The lattice parameter a and Young's modulus in this table belong to 6 crystals with the fluorite structure that contain hydrogen and result from calculations with PET-OMAD-S in UPET.

| crystal | a (Å) | Young's modulus (GPa) |
|---|---|---|
| BaH2 | 6.2377 | 48.2 |
| SrH2 | 5.7854 | 55.9 |
| CaH2 | 5.3476 | 79.9 |
| VH2 | 4.1622 | 118.9 |
| ScH2 | 4.7244 | 145.3 |
| LuH2 | 4.9704 | 226.8 |

You can see a tendency for the Young's modulus to be lower where the lattice parameter a is larger. Compare LuH2 and VH2: the lattice parameter a is 4.9704 Å for LuH2 and 4.1622 Å for VH2, while the Young's modulus is 226.8 GPa and 118.9 GPa. So LuH2 has the larger lattice parameter a but a higher Young's modulus. Take the series CaH2 79.9 GPa, SrH2 55.9 GPa, BaH2 48.2 GPa: one element moves down its group, and the Young's modulus goes down at every step.